The densities of states near the Fermi level shown here for 8 crystals of three elements were not measured but calculated, with LDA as implemented in GPAW. Structural relaxation had been carried out separately, with rev-vdW-DF2, prior to these calculations. The column for the mean atomic mass was determined by the formula of each compound, not by the calculations.

| crystal | DOS within 0.2 eV of the Fermi level (states/eV per atom) | mean atomic mass (u) |
|---|---|---|
| Hf3Te2Se4 (P-3m1) | 0.2 | 122.95 |
| WSnTe4 (P-6m2) | 0.4 | 135.49 |
| Ga2Ge2Te5 (P-3m1) | 0.4 | 102.52 |
| MnPSe3 (C2/m) | 0.4 | 64.56 |
| HgTe2C (R3m) | 0.5 | 116.95 |
| CdGeN2 (P-6m2) | 0.6 | 53.26 |
| TaReS4 (P-6m2) | 0.7 | 82.57 |
| Cr2SbP2 (P6_3/mmc) | 1.0 | 57.54 |

The highest density of states near the Fermi level in the table was found for Cr2SbP2 (1.0 states/eV per atom), the lowest for Hf3Te2Se4 (0.2 states/eV per atom). The density of states near the Fermi level and the mean atomic mass tended to move in opposite directions: where the density of states near the Fermi level was higher, the mean atomic mass was usually lower.

An exception to this tendency was HgTe2C: its density of states near the Fermi level was higher than that of MnPSe3 (0.5 states/eV per atom against 0.4 states/eV per atom), yet its mean atomic mass was higher (116.95 u against 64.56 u). Separating the 4 crystals that contain tellurium from the others gave a mean density of states near the Fermi level of 0.4 states/eV per atom for the former and 0.7 states/eV per atom for the latter.